I computed density and volume per atom for 9 crystals of space group P4mm with PBE, using the unnamed plane-wave code. The results are in the table. I took the mean atomic mass from the formula, not from the calculations.

```
crystal     density (g/cm³)  volume per atom (Å³)  mean atomic mass (u)
TiTe3Se                3.85                 43.95                101.93
GaS5                   1.61                 39.52                 38.34
Zn2CdTe3               4.74                 36.53                104.33
TiSn2Te3               5.10                 36.28                111.35
Nb3MoTe2               7.90                 22.06                104.98
La3RuN4                5.46                 21.81                 71.73
CuAuS3                 5.49                 21.57                 71.34
TaAu3PtIr2            17.90                 17.91                193.05
B2P3                   2.82                 13.49                 22.91
```

The density ranges from 1.61 g/cm³ for GaS5 to 17.90 g/cm³ for TaAu3PtIr2. Where the density is higher, the mean atomic mass is mostly higher as well.

Compare CuAuS3 and Zn2CdTe3. The density of CuAuS3 is higher (5.49 g/cm³ against 4.74 g/cm³), but its mean atomic mass, 71.34 u, is lower than that of Zn2CdTe3, 104.33 u. Zn2CdTe3 is less dense than CuAuS3 even though its atoms are heavier. They take up more room: 36.53 Å³ per atom against 21.57 Å³. Since density is mean atomic mass over volume per atom, that accounts for the difference.